## The densities of crystals of space group C2

Using the unnamed code and LDA, I worked out the densities of 17 crystals of space group C2. The results are gathered in the table. No calculation lies behind the mean atomic mass. The formula fixes it.

```
crystal        density (g/cm³)  mean atomic mass (u)
Te5Se                    6.636                119.50
Cu3Au2Sn                13.371                117.21
Te2Se                    6.566                111.39
SnPbSeS                  7.096                109.24
Mg2ZnCd2HgTe6            5.702                108.75
Cu3AuSn4                 9.532                107.81
TeSe2                    6.226                 95.18
Cu4AuSn                 11.673                 94.98
In4SeS5                  5.286                 69.86
LaScTa2O8                7.856                 56.15
ZrHf2GeO8                8.548                 54.07
Ba2SrCo3O6               5.996                 52.92
LaYNb2O8                 6.019                 45.13
Li2TaNbO6                5.592                 38.37
V2MnCdO7                 4.695                 34.66
Li2S5N2O                 2.481                 21.82
Li2SN2O5                 2.398                 15.39
```

Of all the crystals in the table, Cu3Au2Sn has the highest density, 13.371 g/cm³. The lowest density, 2.398 g/cm³, belongs to Li2SN2O5. I see a general tendency for the mean atomic mass to be higher when the density is higher. It is a tendency, not a law. The tendency does not hold for ZrHf2GeO8 compared with Mg2ZnCd2HgTe6. Although the density of ZrHf2GeO8 is higher (8.548 g/cm³ against 5.702 g/cm³), its mean atomic mass, 54.07 u, is lower than the 108.75 u of Mg2ZnCd2HgTe6. I find the comparison between Mg2ZnCd2HgTe6 and ZrHf2GeO8 instructive. Mg2ZnCd2HgTe6 has the heavier atoms, but each takes up 31.7 Å³, against 10.5 Å³ in ZrHf2GeO8. Since density is the mean atomic mass divided by the volume per atom, that larger volume is what makes Mg2ZnCd2HgTe6 the less dense crystal.